Using UPET 0.3.1 with PET-MAD-S 1.6, the volume per atom and longitudinal speed of sound were calculated for 13 crystals of space group R3m, and the table below gives the values.

| crystal | volume per atom (Å³) | longitudinal speed of sound (km/s) |
|---|---|---|
| ZrMoSiC | 14.454 | 6.9 |
| ZrHf4CN4 | 11.922 | 5.8 |
| TiWGeC | 13.357 | 5.0 |
| HfTaSiC | 14.562 | 5.0 |
| AlCuSeS | 20.070 | 4.9 |
| LuCuPF | 15.139 | 4.8 |
| MgZn3HgS5 | 21.407 | 4.7 |
| HgSnN2 | 16.337 | 4.0 |
| Zn4CdTeSe4 | 24.931 | 4.0 |
| Zr4Te3SeS4 | 27.865 | 3.8 |
| Hg5SeS4 | 26.853 | 3.0 |
| K4HgAsP | 36.782 | 3.0 |
| Tl3SbTe3 | 37.238 | 1.8 |

In most cases, a crystal with a larger volume per atom has a lower longitudinal speed of sound. An exception to the tendency is found in MgZn3HgS5 and HgSnN2, where the volume per atom is larger for MgZn3HgS5 (21.407 Å³ versus 16.337 Å³) while the longitudinal speed of sound of MgZn3HgS5 is higher (4.7 km/s versus 4.0 km/s). With 6.9 km/s, ZrMoSiC shows the highest longitudinal speed of sound of the set, whereas Tl3SbTe3, at 1.8 km/s, shows the lowest longitudinal speed of sound.